We look at 10 point defects in crystals that contain selenium in this table. The maximum gap near the Fermi level, change in volume per atom and distance to the site's neighbours were calculated with r2SCAN+rVV10, using the unnamed code.

| crystal | crystal structure | defect | max. gap near the Fermi level (eV) | change in volume (%) | mean distance to neighbours (Å) |
|---|---|---|---|---|---|
| Zn3Al2Se6 | R3 | I-doped, cell of 44 atoms | 2.433 | 2.1 | 2.9136 |
| Al4SeC2S | I-4 | Cl-doped, cell of 64 atoms | 1.799 | -0.3 | 2.5632 |
| BeCd3Se2S2 | Cmm2 | In-doped, cell of 32 atoms | 1.427 | 4.2 | 2.6211 |
| HfSe2 | CdI2 type | 25% Te | 1.158 | 3.3 | 2.7582 |
| Pb7Se2S5 | P-1 | Al-doped, cell of 28 atoms | 0.810 | -1.2 | 2.7327 |
| HgSe | P3_221 | Mn-doped, cell of 24 atoms | 0.769 | -1.7 | 2.5283 |
| Na2LiCuSe2 | P-6m2 | 12.5% Cl | 0.507 | 3.8 | 2.4102 |
| Cu3PSe4 | Pmn2_1 | Si-doped, cell of 32 atoms | 0.404 | 0.1 | 2.2921 |
| WMoSe2S2 | P-6m2 | Sc-doped, cell of 24 atoms | 0.337 | 2.2 | 2.5099 |
| Se | P3_121 | 3.7% Cu | 0.323 | -3.7 | 2.4174 |

- In most cases a larger distance to the site's neighbours goes with a larger maximum gap near the Fermi level.
- Compare HfSe2 with 25% Te with Cl-doped Al4SeC2S. The distance to the site's neighbours is 2.7582 Å for HfSe2 with 25% Te and 2.5632 Å for Cl-doped Al4SeC2S. By the tendency, you would expect the opposite of what we find: the maximum gap near the Fermi level of HfSe2 with 25% Te is smaller, 1.158 eV against 1.799 eV.
- Sc-doped WMoSe2S2 and Na2LiCuSe2 with 12.5% Cl are another exception. Sc-doped WMoSe2S2 has the larger distance to the site's neighbours (2.5099 Å against 2.4102 Å). Yet its maximum gap near the Fermi level is smaller: 0.337 eV against 0.507 eV.
- Of all crystals here, I-doped Zn3Al2Se6 has the largest maximum gap near the Fermi level: 2.433 eV. Se with 3.7% Cu has the smallest maximum gap near the Fermi level: 0.323 eV.